The maximum atomic spin moments in the following table are calculated values. They were obtained with AM05 in VASP 6.6.1 for 13 crystals of three elements. Before these calculations, the structures had been relaxed with another method, r2SCAN. Unlike the other columns, the mean atomic mass comes straight from the formula and not from the calculations.

```
crystal,structure,mean atomic mass (u),max. spin moment of an atom (μB)
VCrB4,Pmma,24,1.20
NaTi2O4,Pnma,26,0.45
K2RhF6,P-3m1,33,0.66
Cr2AlN,P6_3/mmc,36,1.29
K2IrF6,P-3m1,43,0.68
Fe2TeS6,P4_2/mnm,48,2.04
VIrO4,Cmmm,51,0.73
BaFe2S4,I4/m,54,2.67
Co3Ni4Cu3,P3m1,60,1.72
HfCrN2,P-3m1,65,2.33
Al2CoPd6,Cm,83,1.84
CoRu5Sn6,C2/m,106,1.40
FeNiPt2,P4/mmm,126,3.15
```

Of all crystals in the table, FeNiPt2 has the largest maximum atomic spin moment (3.15 μB), and NaTi2O4 has the smallest maximum atomic spin moment (0.45 μB). As a tendency, a crystal with a larger maximum atomic spin moment also has a higher mean atomic mass.

Not every pair fits. Take BaFe2S4 (maximum atomic spin moment 2.67 μB, mean atomic mass 54 u) and CoRu5Sn6 (maximum atomic spin moment 1.40 μB, mean atomic mass 106 u): BaFe2S4 has the larger maximum atomic spin moment, yet its mean atomic mass is lower. If you split the table into the 3 crystals that contain iron and the rest, the mean maximum atomic spin moment is 2.62 μB for the first group and 1.23 μB for the second.